For 17 point defects in crystals that contain tellurium, the following table gives the defect formation energy and maximum shift of a host atom. These values come from calculations with PET-OMat-S, carried out in UPET.

\begin{tabular}{lrrrr}
\hline
crystal & crystal structure & defect & defect formation energy (eV) & max. shift of a host atom (Å) \\
\hline
MgCdTe2 & R3m & Mg-on-Cd antisite, cell of 28 atoms & -0.838 & 0.04 \\
W3TeS5 & – & W vacancy (next to 6 S), sheet, cell of 26 atoms & 5.529 & 0.09 \\
SnSb2Te4 & – & Sb-on-Sn antisite, sheet, cell of 28 atoms & 0.659 & 0.09 \\
HfTe2 & – & Hf vacancy, sheet, cell of 35 atoms & 4.255 & 0.10 \\
Cr2TeSe & P-3m1 & Se-on-Te antisite, cell of 32 atoms & -0.478 & 0.10 \\
Ga2TeS2 & I4\_1md & Li interstitial, cell of 31 atoms & -1.260 & 0.13 \\
Pb3TeSeS & P3m1 & Se-on-Pb antisite (next to 3 S and 3 Se), cell of 24 atoms & 2.163 & 0.18 \\
CdPbTeSe & R3m & Pb-on-Te antisite, cell of 28 atoms & 1.799 & 0.20 \\
Ti5Te4 & I4/m & Ti interstitial, cell of 28 atoms & 2.816 & 0.26 \\
HgTe & wurtzite & Hg vacancy, cell of 35 atoms & 1.222 & 0.27 \\
InBi2SbTe6 & – & Te vacancy (site 4 of 6), sheet, cell of 19 atoms & 1.523 & 0.29 \\
BaTiTe2H2 & Pmm2 & H vacancy (2-fold site), +0.75\% biaxial strain in the (100) plane, cell of 23 atoms & -0.324 & 0.32 \\
ReTeS & F-43m & Te-on-Re antisite, cell of 24 atoms & 3.804 & 0.43 \\
CdTe & zinc blende & Te vacancy, cell of 31 atoms & 1.490 & 0.91 \\
Re3SnTe4S4 & R3m & S vacancy (next to 2 Re), cell of 23 atoms & 2.434 & 1.10 \\
ZnCd2Hg3Te3S3 & Cm & Ar interstitial, cell of 37 atoms & 1.719 & 1.17 \\
Rb2TeCl6 & Fm-3m & Cl interstitial, cell of 37 atoms & 0.718 & 2.04 \\
\hline
\end{tabular}

Comparing the maximum shift of a host atom with the defect formation energy across the table, we find no consistent pattern connecting them. The W vacancy in W3TeS5 stands out with a defect formation energy of 5.529 eV, the highest in the table, while the defect formation energy of the Li interstitial in Ga2TeS2, at -1.260 eV, is the lowest.

The defect energies refer to neutral defects, with atoms exchanged with the pure elements.